### Table of lattice parameter a and effective electron mass for crystals of space group I-4

Below are 11 crystals of space group I-4. For each, the table gives lattice parameter a and effective electron mass as calculated with SCAN in VASP.

<table>
<tr><th>crystal</th><th>a (Å)</th><th>electron mass (mₑ)</th></tr>
<tr><td>BaWMoPbO8</td><td>5.5303</td><td>2.0</td></tr>
<tr><td>Sc2CdS4</td><td>5.6781</td><td>1.4</td></tr>
<tr><td>AlPS4</td><td>5.5771</td><td>0.8</td></tr>
<tr><td>AlPSe4</td><td>5.8894</td><td>0.6</td></tr>
<tr><td>YScGa2N4</td><td>4.8662</td><td>0.5</td></tr>
<tr><td>BaSrZrSnO6</td><td>5.8120</td><td>0.5</td></tr>
<tr><td>Ga2CdS4</td><td>5.5842</td><td>0.2</td></tr>
<tr><td>YGa2InN4</td><td>4.8854</td><td>0.2</td></tr>
<tr><td>AlGaIn2N4</td><td>4.7304</td><td>0.1</td></tr>
<tr><td>NaGa2AgTe4</td><td>6.5998</td><td>0.1</td></tr>
<tr><td>GaInHgTe4</td><td>6.0989</td><td>0.1</td></tr>
</table>

The lattice parameter a does not follow the effective electron mass in any clear way in these data. Mean lattice parameter a: 4.8273 Å for the 3 crystals that contain nitrogen, 5.8462 Å for the rest.